### Crystals that contain yttrium compared by volume per atom and formation energy

The table lists the volume per atom and formation energy of 11 crystals that contain yttrium, calculated with PET-OMat-S in UPET. The formula alone fixes the mean atomic mass, so it is not a calculated result.

```
crystal     structure  volume per atom (Å³)  mean atomic mass (u)  formation energy (eV/atom)
Y2Sc3InN6          Cm                 12.86                    43                     −1.4936
YSc2In2N5        R-3m                 12.74                    48                     −1.0093
Y2InPdSn4      P4/mmm                 24.11                   109                     −0.5629
YMn6Ge2Sn4     P6/mmm                 16.63                    80                     −0.2558
YSc2InN4       I4/mmm                 12.79                    44                     −1.2922
Y4InAgHg2        R-3m                 25.70                   122                     −0.4668
YScAlN3          C2/c                 11.76                    34                     −1.4725
Y2GaBN4          P3m1                 14.07                    39                     −0.6350
Y5Pt2Bi        I4/mcm                 26.45                   130                     −0.9351
YAl2N3          P-3m1                 10.48                    31                     −1.2079
LaY               R3m                 34.76                   114                      0.0028
```

LaY has the largest volume per atom in the table, 34.76 Å³, and YAl2N3 the smallest, 10.48 Å³. A larger volume per atom tends to go with a higher mean atomic mass. Compare Y2GaBN4 with YSc2In2N5: Y2GaBN4 has the larger volume per atom (14.07 Å³ versus 12.74 Å³) but the lower mean atomic mass (39 u versus 48 u). The mean volume per atom is 12.45 Å³ for the 6 crystals that contain nitrogen and 25.53 Å³ for all others.